Computed density, transverse speed of sound and longitudinal speed of sound of crystals that contain bismuth

In the following table you will find 9 crystals that contain bismuth together with their density, transverse speed of sound and longitudinal speed of sound. All of these numbers were calculated with PBE in VASP.

| crystal | density (g/cm³) | transverse speed of sound (km/s) | longitudinal speed of sound (km/s) |
|---|---|---|---|
| Ca6BiSbN2 (Fm-3m) | 4.24 | 3.4 | 5.3 |
| NaZrTiBiO6 (Cm) | 4.68 | 2.3 | 4.1 |
| Li3LaBiP (P3m1) | 5.24 | 2.4 | 4.0 |
| AlGaBiP (Pmm2) | 5.28 | 2.4 | 4.2 |
| Na2BiSbO4 (C2) | 5.69 | 1.9 | 3.4 |
| Ga3BiAs2 (I-4m2) | 5.87 | 2.2 | 3.8 |
| LiScBi2O7 (C2) | 6.29 | 2.4 | 4.5 |
| GaIn3Bi4 (P-43m) | 6.74 | 1.5 | 2.7 |
| TlBi2 (P6/mmm) | 10.52 | 1.1 | 2.3 |

The highest density in the table belongs to TlBi2, at 10.52 g/cm³, and the lowest to Ca6BiSbN2, at 4.24 g/cm³. On the whole, the transverse speed of sound is lower where the density is higher, though not in every case. The tendency does not hold for AlGaBiP and NaZrTiBiO6. The density of AlGaBiP is 5.28 g/cm³ and that of NaZrTiBiO6 is 4.68 g/cm³, but the transverse speed of sound of AlGaBiP, 2.4 km/s, is higher than the 2.3 km/s of NaZrTiBiO6.